The band gap, effective hole mass and volume per atom of crystals that contain gallium

Using r2SCAN in VASP, the band gap, effective hole mass and volume per atom were calculated for 10 crystals that contain gallium, and these values make up the table below. It should be said that the mean atomic mass does not come from the calculations but simply from the formula of each crystal.

| crystal | mean atomic mass (u) | band gap (eV) | hole mass (mₑ) | volume per atom (Å³) |
|---|---|---|---|---|
| HfGaAu (half-Heusler) | 148 | 0.709 | 0.68 | 19.983 |
| Ga4GeSb2Te (Fmm2) | 90 | 0.376 | 0.07 | 27.724 |
| Al3Ga3Sb4As2 (Pmm2) | 77 | 0.443 | 0.14 | 27.013 |
| Al5Ga3Sb3As5 (Cm) | 68 | 0.656 | 0.18 | 25.183 |
| Ga3InSbP3 (Cm) | 67 | 0.806 | 0.16 | 23.539 |
| Ga7As5P2 (R3m) | 66 | 1.223 | 0.16 | 22.000 |
| ScGa2In3N6 (C2/m) | 51 | 1.493 | 0.61 | 11.423 |
| AlGa4InP6 (P3m1) | 51 | 1.393 | 0.36 | 21.160 |
| Ga5InN6 (R3) | 46 | 1.745 | 0.44 | 12.075 |
| GaSnBO4 (Pnma) | 38 | 3.385 | 1.79 | 12.129 |

In most cases, the crystals with a larger volume per atom are the ones whose effective hole mass is smaller, so the two properties tend to change in opposite directions. An example that breaks the trend is HfGaAu, whose volume per atom of 19.983 Å³ is larger than the 12.075 Å³ of Ga5InN6, but whose effective hole mass of 0.68 mₑ is larger than the 0.44 mₑ of Ga5InN6. At 1.79 mₑ, the effective hole mass of GaSnBO4 is the largest in the table, whereas Ga4GeSb2Te has the smallest effective hole mass, with 0.07 mₑ. A useful comparison is between Ga5InN6 and GaSnBO4: their volume per atom is very similar at 12.075 Å³ and 12.129 Å³, while their effective hole mass is clearly different at 0.44 mₑ and 1.79 mₑ. If the table is split into the 4 crystals that contain antimony and the others, the mean effective hole mass is 0.14 mₑ for the first group and 0.67 mₑ for the second.